Maximum gap near the Fermi level and distance to the site's neighbours of point defects in crystals that contain selenium

This file holds maximum gap near the Fermi level and distance to the site's neighbours for 9 point defects in crystals that contain selenium. The values come from HSE06 calculations run in VASP.

```
crystal    crystal structure                             defect  max. gap near the Fermi level (eV)  mean distance to neighbours (Å)
CdSe                wurtzite                           12.5% Be                                1.77                           2.3172
SrCuSeF               P4/nmm                           12.5% Na                                2.35                           2.3483
AlCdAsSe                 R3m         Ga-doped, cell of 28 atoms                                1.83                           2.4854
BeSe             zinc blende                            6.25% I                                3.07                           2.5256
MgSe             zinc blende         Ge-doped, cell of 54 atoms                                2.14                           2.7051
ScZrAgSe4               Imma         Te-doped, cell of 56 atoms                                0.99                           2.8398
Sn4Se7S                    –  Sb-doped, sheet, cell of 36 atoms                                0.66                           2.9165
Ge2TeSe                    –                      25% Br, sheet                                0.59                           2.9804
PbSe               rock salt                           6.25% Na                                0.69                           3.0651
```

Among these crystals, the maximum gap near the Fermi level of BeSe with 6.25% I is largest, at 3.07 eV. The maximum gap near the Fermi level of Ge2TeSe with 25% Br is smallest, at 0.59 eV. As a rule of thumb, a larger maximum gap near the Fermi level comes with a smaller distance to the site's neighbours in this table. Some crystals do not follow it. Compare BeSe with 6.25% I and CdSe with 12.5% Be. BeSe with 6.25% I has the larger maximum gap near the Fermi level, 3.07 eV against 1.77 eV. But its distance to the site's neighbours is larger, 2.5256 Å against 2.3172 Å.